Below are 11 sheets that contain bismuth, each with its electron affinity and minimum direct gap as calculated with LDA in SIESTA.

| crystal | form | electron affinity (eV) | minimum direct gap (eV) |
|---|---|---|---|
| Bi2TeSe2 | parallel, Se over Bi | 5.02 | 0.761 |
| Bi4Te3Se3 | 2 layers | 5.06 | 0.531 |
| Bi2Te3 | 2 layers | 4.62 | 0.586 |
| ScBiS3 | single layer | 4.67 | 2.103 |
| Bi2S3 | single layer | 5.49 | 1.417 |
| Bi2Se3 | 2 layers | 5.48 | 0.486 |
| BiSbTe2Se | 2 layers | 4.77 | 0.476 |
| GeSnBi4Te8 | 2 layers | 4.54 | 0.512 |
| LiBiCl4 | single layer | 4.83 | 3.052 |
| Bi2Te2Se | 2 layers | 4.81 | 0.547 |
| Bi2S2O | 2 layers | 4.75 | 0.636 |

The minimum direct gap ranges from 0.476 eV for BiSbTe2Se up to 3.052 eV for LiBiCl4. Between the minimum direct gap and the electron affinity there is no clear pattern here. If we group by whether the crystals contain tellurium, the 6 that do average 0.569 eV in minimum direct gap, and the others 1.539 eV.